Crystals of space group P-4m2: mean nearest-neighbour distance, band gap and density of states near the Fermi level

We calculated mean nearest-neighbour distance, band gap and density of states near the Fermi level for 9 crystals of space group P-4m2. All values come from PBEsol calculations carried out in Quantum ESPRESSO 7.5.

```
crystal	mean nearest-neighbour distance (Å)	band gap (eV)	DOS within 0.2 eV of the Fermi level (states/eV per atom)
InBP2	2.165	0.00	0.02
InBAs2	2.272	0.00	0.05
GaInBi2	2.798	0.00	0.12
Zn3Ni3Au2	2.608	0.00	0.39
Y2V2S3O3	2.180	0.00	0.43
NbAlTlAs2	2.686	0.00	0.44
Ti2Al2Cu2PdPt	2.627	0.00	0.47
Mn2Co3Au3	2.594	0.00	0.82
CrFeN2	1.830	0.00	0.84
```

In this table, density of states near the Fermi level and mean nearest-neighbour distance show no clear relation to each other. In mean nearest-neighbour distance, the table spans from CrFeN2, at 1.830 Å, up to GaInBi2, at 2.798 Å.